# Volume per atom, effective hole mass and effective electron mass of crystals of space group Fm-3m from calculation

The table below lists the volume per atom, effective hole mass and effective electron mass of 12 crystals of space group Fm-3m. I calculated all values with r2SCAN in GPAW 26.7.0.

\begin{tabular}{lrrr}
\hline
crystal & volume per atom (Å³) & hole mass (mₑ) & electron mass (mₑ) \\
\hline
CsTlCl3 & 34.658 & 0.6 & 0.311 \\
Li2PtCl6 & 23.660 & 2.1 & 0.561 \\
ZnWPb2O6 & 12.759 & 0.5 & 1.403 \\
Sr2SnPbO6 & 14.157 & 1.1 & 0.140 \\
Li3Bi & 19.003 & 0.2 & 0.331 \\
Ba2ZrSnO6 & 14.445 & 1.2 & 0.450 \\
Sr2ZrPbO6 & 14.571 & 1.3 & 0.381 \\
Ba2ZrHfO6 & 14.748 & 1.2 & 0.496 \\
HfTiPb2O6 & 13.123 & 0.5 & 0.851 \\
ScTaPb2O6 & 13.438 & 0.5 & 0.289 \\
TaSn2BiO6 & 15.373 & 0.3 & 0.321 \\
Ba2ZnTeO6 & 13.513 & 1.3 & 0.239 \\
\hline
\end{tabular}

The volume per atom ranges from 12.759 Å³ for ZnWPb2O6 to 34.658 Å³ for CsTlCl3. There is no clear tendency linking the effective electron masses and the volumes per atom of these crystals. Of the crystals in the table, 9 contain oxygen. Their mean volume per atom is 14.014 Å³, while the others average 25.774 Å³.

I should add that such calculations leave open whether each of these crystals can be made. Some of them exist only on paper.